### Birefringence, effective electron mass and band gap of crystals of four elements

For each of 6 crystals of four elements, the table shows the birefringence, effective electron mass and band gap. These are calculated values (PBE, the unnamed code). Whether every one of these crystals can actually be made is beyond what these calculations show. Some exist only on paper.

| crystal | birefringence, extraordinary less ordinary index | electron mass (mₑ) | band gap (eV) |
|---|---|---|---|
| BaCa3Cl4F4 (I4mm) | -0.0299 | 0.7 | 5.6 |
| ZnBe3Se3S (R3m) | -0.0101 | 0.4 | 2.6 |
| Cs2Sr2I3Cl3 (P-4m2) | 0.0030 | 0.4 | 3.9 |
| Sc3Al2GaN6 (R3) | -0.0150 | 0.3 | 2.7 |
| K2CdSiSe4 (I-4) | -0.0946 | 0.3 | 2.0 |
| Li4Zn4As3P (P-43m) | 0.0000 | 0.1 | 0.8 |

Knowing the effective electron mass of a crystal in this table says little about its birefringence. The range of birefringence runs from -0.0946 for K2CdSiSe4 up to 0.0030 for Cs2Sr2I3Cl3.